Crystals of space group Cc that contain nitrogen compared by mean nearest-neighbour distance, lattice parameter c and formation energy

This section collects mean nearest-neighbour distance, lattice parameter c and formation energy for 9 crystals of space group Cc that contain nitrogen. The values are results of SevenNet-l3i5 calculations carried out with SevenNet 0.13.0. Note on the table: the mean atomic mass follows from the formula and is not an output of the calculations. Whether each of these crystals can be made is not answered by calculations of this type, and some exist only on paper.

<table>
<tr><th>crystal</th><th>mean nearest-neighbour distance (Å)</th><th>c (Å)</th><th>mean atomic mass (u)</th><th>formation energy (eV/atom)</th></tr>
<tr><td>ZrHf3N2</td><td>2.24</td><td>6.29</td><td>109.1</td><td>−1.2717</td></tr>
<tr><td>HfGeN2O</td><td>1.84</td><td>5.48</td><td>59.0</td><td>−1.2980</td></tr>
<tr><td>HfTiN2O</td><td>1.97</td><td>5.76</td><td>54.1</td><td>−2.0677</td></tr>
<tr><td>HfSiN2O</td><td>1.73</td><td>5.38</td><td>50.1</td><td>−1.8903</td></tr>
<tr><td>CrMoN2</td><td>2.06</td><td>5.44</td><td>44.0</td><td>−0.4750</td></tr>
<tr><td>HfSi2N4</td><td>1.77</td><td>5.71</td><td>41.5</td><td>−1.1450</td></tr>
<tr><td>AlGa2N3</td><td>1.92</td><td>5.51</td><td>34.7</td><td>−0.8229</td></tr>
<tr><td>ZrSiN2O</td><td>1.74</td><td>5.40</td><td>32.7</td><td>−1.7963</td></tr>
<tr><td>TiSiN2O</td><td>1.72</td><td>5.12</td><td>24.0</td><td>−1.7466</td></tr>
</table>

There is a general tendency for the mean nearest-neighbour distance to be larger in crystals whose lattice parameter c is larger. An exception is found in HfSi2N4 and CrMoN2. The lattice parameter c is 5.71 Å for HfSi2N4 and 5.44 Å for CrMoN2, so HfSi2N4 has the larger lattice parameter c, while its mean nearest-neighbour distance, 1.77 Å, is smaller than that of CrMoN2, 2.06 Å. Among these crystals, ZrHf3N2 has the largest lattice parameter c (6.29 Å), while TiSiN2O has the smallest (5.12 Å). For TiSiN2O 5.12 Å, ZrSiN2O 5.40 Å, HfSiN2O 5.38 Å, where a single element is exchanged for heavier members of its group, the lattice parameter c shows no steady trend. Averaged over the 5 crystals that contain hafnium, the lattice parameter c is 5.72 Å. For the remaining crystals the average is 5.37 Å.